## Effective electron mass, in-plane Young's modulus and energy above the bulk of single layers

We begin with a table of 16 single layers and their effective electron mass, in-plane Young's modulus and energy above the bulk. The values come from calculations with LDA, carried out in CP2K.

| crystal | electron mass (mₑ) | in-plane Young's modulus (N/m) | energy above the bulk (J/m²) |
|---|---|---|---|
| CdI2 | 0.42 | 28 | 0.123 |
| CdCl2 | 0.44 | 28 | 0.144 |
| GaSe | 0.14 | 77 | 0.147 |
| GaTe | 0.26 | 64 | 0.151 |
| GaInSe2 | 0.15 | 63 | 0.157 |
| Ga2TeSe | 0.15 | 69 | 0.165 |
| InSe | 0.17 | 54 | 0.168 |
| InTe | 0.13 | 46 | 0.168 |
| GaS | 0.50 | 90 | 0.171 |
| GaInS2 | 0.21 | 72 | 0.179 |
| InS | 0.22 | 61 | 0.180 |
| BN | 0.88 | 282 | 0.184 |
| SnS2 | 0.33 | 77 | 0.218 |
| MoSe2 | 0.53 | 117 | 0.235 |
| ZrS3 | 0.51 | 97 | 0.253 |
| SnSb2Te4 | 0.10 | 85 | 0.305 |

Crystals with a higher energy above the bulk tend to have a higher in-plane Young's modulus as well. We should not read too much into this tendency. For InS the energy above the bulk is 0.180 J/m² and for GaSe it is 0.147 J/m², so InS has the higher energy above the bulk. Its in-plane Young's modulus, however, is lower, at 61 N/m against 77 N/m. A further exception is SnSb2Te4 compared with BN: its energy above the bulk is higher (0.305 J/m² against 0.184 J/m²), yet its in-plane Young's modulus is lower (85 N/m against 282 N/m).